**Computed mean nearest-neighbour distances for a set of crystals of three elements**

For 7 crystals of three elements, the mean nearest-neighbour distances were calculated with PET-MAD-S 1.6+D3(BJ) using UPET 0.3.1. The results are given in the table below. The mean atomic mass was not calculated but followed directly from the formula of each crystal.

| crystal | mean nearest-neighbour distance (Å) | mean atomic mass (u) |
|---|---|---|
| Si4GeC5 (I-4) | 1.8892 | 25 |
| MgV2O6 (Fm-3m) | 1.9186 | 25 |
| MgSnO2 (Pm) | 2.0303 | 44 |
| Al4Se3S (P-6m2) | 2.4118 | 47 |
| HfSiC2 (R3m) | 1.9523 | 58 |
| BaMoS4 (I4_1/a) | 2.3560 | 60 |
| GePbC2 (P3m1) | 2.0465 | 76 |

With 2.4118 Å, Al4Se3S showed the largest mean nearest-neighbour distance of all entries. At the other end, the mean nearest-neighbour distance of Si4GeC5 was 1.8892 Å. On the whole, the mean atomic mass and the mean nearest-neighbour distance rose together: crystals whose mean atomic mass was higher mostly also had a larger mean nearest-neighbour distance. The trend was broken by GePbC2 and Al4Se3S: although the mean atomic mass was higher for GePbC2 (76 u) than for Al4Se3S (47 u), the mean nearest-neighbour distance of GePbC2 was smaller, at 2.0465 Å against 2.4118 Å.